Table of distance to the site's neighbours, change in volume per atom and density of states near the Fermi level for point defects in crystals that contain aluminium

Calculated values (HSE06, the unnamed code) of the distance to the site's neighbours, change in volume per atom and density of states near the Fermi level for 10 point defects in crystals that contain aluminium follow.

| crystal | crystal structure | defect | mean distance to neighbours (Å) | change in volume (%) | DOS within 0.4 eV of the Fermi level (states/eV per atom) |
|---|---|---|---|---|---|
| NbAl3 | I4/mmm | 6.67% In | 2.88 | 2.0 | 0.13 |
| TiAl3 | I4/mmm | 12.5% V | 2.78 | -1.0 | 0.28 |
| Al5Mo | P6_322 | V-doped, cell of 36 atoms | 2.76 | -0.2 | 0.15 |
| AlPt3 | Cu3Au type | Si-doped, cell of 32 atoms | 2.74 | -0.2 | 0.46 |
| MnAl12 | Im-3 | Re-doped, cell of 52 atoms | 2.70 | 0.8 | 0.22 |
| AlPd | CsCl type | Pt-doped, cell of 32 atoms | 2.64 | 0.1 | 0.28 |
| AlNi | CsCl type | 12.5% Hf | 2.58 | 5.3 | 0.35 |
| Al3Cu2 | P-3m1 | Ga-doped, cell of 30 atoms | 2.52 | 0.2 | 0.22 |
| Al3Ni2 | P-3m1 | Co-doped, cell of 45 atoms | 2.51 | -0.2 | 0.22 |
| Ti2AlC | P6_3/mmc | N-doped, cell of 32 atoms | 2.07 | -0.7 | 0.27 |

Distance to the site's neighbours ranges from 2.07 Å for N-doped Ti2AlC to 2.88 Å for NbAl3 with 6.67% In. No clear link between density of states near the Fermi level and distance to the site's neighbours appears here.